In the following table you will find 11 crystals of space group I-4m2 together with their elastic constant C11 and effective electron mass. All of these numbers were calculated with PBE in VASP.

| crystal | C11 (GPa) | electron mass (mₑ) |
|---|---|---|
| Zn5TeS4 | 114.55 | 0.1 |
| ZnCd2Se3 | 77.31 | 0.1 |
| Ga2In3P5 | 121.62 | 0.1 |
| Zn5TeSe2S2 | 104.00 | 0.1 |
| Mg2HgTe2Se | 61.08 | 0.1 |
| LaTaGe2O8 | 288.93 | 0.4 |
| ZrGeO4 | 280.86 | 0.6 |
| Be4CdSe5 | 126.37 | 0.2 |
| MgZn2SeS2 | 104.96 | 0.2 |
| Zn4CdS5 | 111.78 | 0.2 |
| Zn5Te3Se2 | 86.03 | 0.1 |

On the whole, the effective electron mass is larger where the elastic constant C11 is higher, though not in every case. Compare Ga2In3P5 with MgZn2SeS2. Although Ga2In3P5 has the higher elastic constant C11, 121.62 GPa against 104.96 GPa, its effective electron mass of 0.1 mₑ is smaller than that of MgZn2SeS2, 0.2 mₑ. The mean elastic constant C11 is 93.29 GPa for the 6 crystals that contain selenium and 183.55 GPa for all other crystals here.